**Density and volume per atom of crystals that contain phosphorus**

The density and volume per atom of 10 crystals that contain phosphorus were calculated with LDA, using VASP, and are given in the table.

| crystal | structure | density (g/cm³) | volume per atom (Å³) |
|---|---|---|---|
| AlInBiP | Pm | 5.741 | 27.60 |
| Al3Sb3As5P | P3m1 | 4.489 | 26.26 |
| TiCdAsP | R3m | 4.704 | 23.49 |
| Ga8As7P | P3m1 | 5.312 | 21.75 |
| Li3PSe4 | I-42m | 3.546 | 21.52 |
| In2B2As3P | R3m | 5.479 | 19.21 |
| Ta2NbP3 | Ima2 | 8.755 | 17.31 |
| LiMgP | half-Heusler | 1.997 | 17.25 |
| NaNi2Au2P4 | P-3m1 | 7.259 | 16.73 |
| TiP | P6_3/mmc | 4.449 | 14.71 |

No clear relation between volume per atom and density shows in this table. Density equals mean atomic mass over volume per atom, times 1.6605 to convert from u/Å³ to g/cm³. Similar volume per atom, different density: Ta2NbP3 at 17.31 Å³ and 8.755 g/cm³, LiMgP at 17.25 Å³ and 1.997 g/cm³.